## Maximum atomic spin moment and density of states near the Fermi level of films with (11-20) faces

For each of 7 films with (11-20) faces, the table shows the maximum atomic spin moment and density of states near the Fermi level. These figures were computed with r2SCAN, using the unnamed plane-wave code. The structures come from an earlier relaxation with LDA.

```
crystal          crystal structure                    film  max. spin moment of an atom (μB)  DOS within 0.2 eV of the Fermi level (states/eV per atom)
CoPt(11-20)                   R-3m                   9.3 Å                               2.1                                                       0.97
Co2NiPt3(11-20)                  –  8 Å, Ni at the surface                               2.1                                                       0.91
Co2Pt3Ir(11-20)                  –  8 Å, Ir at the surface                               2.1                                                       0.91
FeCo2Pt3(11-20)                  –  8 Å, Fe at the surface                               3.3                                                       0.80
MnMoN2(11-20)             P6_3/mmc                   4.2 Å                               2.4                                                       0.61
CaMn2AsP(11-20)               P3m1                   3.7 Å                               3.1                                                       0.56
NaFeO2(11-20)                 R-3m                   8.6 Å                               3.6                                                       0.41
```

Crystals with a larger maximum atomic spin moment tend to have a lower density of states near the Fermi level. Not every crystal fits. FeCo2Pt3(11-20) has the larger maximum atomic spin moment (3.3 μB, against 2.4 μB for MnMoN2(11-20)) but the higher density of states near the Fermi level (0.80 states/eV per atom, against 0.61 states/eV per atom). At one end of the density of states near the Fermi level column stands CoPt(11-20) with 0.97 states/eV per atom. At the other end stands NaFeO2(11-20) with 0.41 states/eV per atom. Splitting the table helps here. The 4 crystals that contain platinum have a mean density of states near the Fermi level of 0.90 states/eV per atom, the others one of 0.53 states/eV per atom.